Summary of density and mean nearest-neighbour distance across crystals that contain germanium

For 20 crystals that contain germanium, the table lists density and mean nearest-neighbour distance. These are calculated values, obtained with PBE in CP2K 2026.2. The mean atomic mass follows from the formula alone and needs no calculation of this kind.

| crystal | density (g/cm³) | mean nearest-neighbour distance (Å) | mean atomic mass (u) |
|---|---|---|---|
| HfSi5Ge6 (C2) | 4.46 | 2.4505 | 63 |
| Si2Ge5C (P-42m) | 4.51 | 2.2424 | 54 |
| ZrSiGe2N4 (I-4) | 4.55 | 1.9600 | 40 |
| SiGe3O8 (C2/m) | 5.49 | 1.8467 | 31 |
| ZrTiSiGe (Pmm2) | 5.72 | 2.6538 | 60 |
| HfSiGe2 (P-4m2) | 5.74 | 2.5036 | 88 |
| SiGe2Pb (F-43m) | 5.78 | 2.5379 | 95 |
| SiGe3O8 (R-3) | 5.90 | 1.8696 | 31 |
| GeSn (NiAs type) | 6.14 | 2.9579 | 96 |
| Na2HgGeO4 (Pmm2) | 6.28 | 2.1439 | 48 |
| AlGePbH (P3m1) | 6.56 | 2.1289 | 77 |
| Co3PdSi2Ge2 (Pm) | 7.49 | 2.3343 | 61 |
| MoGe (P2_13) | 8.89 | 2.5130 | 84 |
| TaNiSiGe (Pm) | 9.51 | 2.4510 | 85 |
| HfGe2 (Cmcm) | 9.78 | 2.7188 | 108 |
| Hf2GeSn (R3m) | 9.90 | 2.8004 | 137 |
| Pd2Ge (P-62m) | 10.13 | 2.5656 | 95 |
| Ni3PdPt2SiGe2 (Pm) | 11.24 | 2.3918 | 94 |
| Ta3Nb3Ge2 (R32) | 11.61 | 2.6611 | 121 |
| Ta6GeSn (Pm-3) | 14.62 | 2.6793 | 160 |

Of all the crystals here, Ta6GeSn has the highest density (14.62 g/cm³) and HfSi5Ge6 the lowest (4.46 g/cm³). If you compare two crystals, the one with the higher density usually has the higher mean atomic mass as well. SiGe3O8 (R-3) has a higher density than HfSi5Ge6 (5.90 g/cm³ against 4.46 g/cm³), but its mean atomic mass, 31 u, is lower than that of HfSi5Ge6, 63 u. You might expect HfSi5Ge6 to be denser than SiGe3O8 (R-3), given its heavier atoms. It isn't, because they are spread out more (23.39 Å³ per atom against 8.77 Å³). Split the table into the 3 crystals that contain tantalum and the rest, and the mean density is 11.91 g/cm³ in the first group and 6.97 g/cm³ in the second.